Surface energy, electron affinity and minimum direct gap across films that contain lead

The surface energy, electron affinity and minimum direct gap in this table come from PBEsol calculations in VASP and cover 6 films that contain lead.

| crystal | crystal structure | film | surface energy (J/m²) | electron affinity (eV) | minimum direct gap (eV) |
|---|---|---|---|---|---|
| CsPbBr3(010) | Pnma | 9.1 Å | 0.2 | 2.738 | 3.172 |
| Pb5TeSeS3(11-20) | R3m | 4.3 Å | 0.3 | 3.242 | 1.582 |
| PbCl2(110) | fluorite | 12.2 Å | 0.2 | 3.344 | 3.280 |
| Li2GePbS4(100) | I-42m | 9.7 Å | 0.4 | 4.247 | 2.058 |
| Pb2Bi2Te5(010) | Cm | 9.5 Å | 0.3 | 4.534 | 0.323 |
| PbO2(100) | Pbcn | 10.1 Å | 1.2 | 7.562 | 0.233 |

On the whole, minimum direct gap falls as surface energy rises in this table, with some exceptions. One exception is Li2GePbS4(100): its surface energy is higher than that of Pb2Bi2Te5(010) (0.4 J/m² against 0.3 J/m²), yet its minimum direct gap is larger (2.058 eV against 0.323 eV). The largest minimum direct gap in the table belongs to PbCl2(110) (3.280 eV), the smallest to PbO2(100) (0.233 eV).